Calculated formation energy, minimum direct gap and lattice parameter a of crystals of space group P2

For 13 crystals of space group P2, we calculated the formation energy, minimum direct gap and lattice parameter a with PBE+D3(BJ), using GPAW, and collect the results in the following table.

```
crystal	formation energy (eV/atom)	minimum direct gap (eV)	a (Å)
HfTiF8	-3.438	4.66	5.087
HfTiBr8	-1.529	1.81	6.397
HfSnCl8	-1.503	2.42	6.186
ZrHfBr4Cl4	-1.802	2.93	6.338
ZrSnCl8	-1.499	2.40	6.187
ScTaCl8	-1.736	2.12	6.101
TaSbCl8	-1.265	2.01	6.227
ZrHfBr8	-1.651	2.80	6.524
YTaCl8	-1.794	2.05	6.205
TiSnI8	-0.863	0.58	6.905
HfTiI8	-1.162	1.11	6.898
ZrHfCl8	-1.955	3.58	6.192
ZrHfF8	-3.666	5.83	4.986
```

Looking down the table, one sees that the formation energy mostly runs opposite to the minimum direct gap: crystals with a larger minimum direct gap usually have a lower formation energy. HfSnCl8 is an exception to this trend: its minimum direct gap is larger than that of YTaCl8 (2.42 eV against 2.05 eV), yet its formation energy is higher (−1.503 eV/atom against −1.794 eV/atom).